Data for crystals of space group Pm-3n that contain tantalum: formation energy, density and volume per atom

This table contains calculated formation energy, density and volume per atom for 7 crystals of space group Pm-3n that contain tantalum. Method: r2SCAN. Code: the unnamed code. Mean atomic masses are derived from the formulas, not from the calculations.

| crystal | formation energy (eV/atom) | mean atomic mass (u) | density (g/cm³) | volume per atom (Å³) |
|---|---|---|---|---|
| MgTa3 | 0.3447 | 142 | 12.937 | 18.199 |
| Ta3Al | -0.1488 | 142 | 13.611 | 17.380 |
| Ta3Sn | -0.0798 | 165 | 14.816 | 18.536 |
| Ta3Pd | -0.1645 | 162 | 15.649 | 17.224 |
| Ta3Rh | -0.3585 | 161 | 15.811 | 16.955 |
| Ta3Pt | -0.4565 | 184 | 17.797 | 17.213 |
| Ta3Ir | -0.5355 | 184 | 17.976 | 16.976 |

The volume per atom is largest for Ta3Sn and smallest for Ta3Rh, at 18.536 Å³ and 16.955 Å³ respectively. A larger volume per atom mostly goes with a higher formation energy in these crystals. The trend does not hold for Ta3Sn relative to MgTa3: volume per atom 18.536 Å³ against 18.199 Å³, formation energy -0.0798 eV/atom against 0.3447 eV/atom. The crystal with the larger volume per atom thus has the lower formation energy.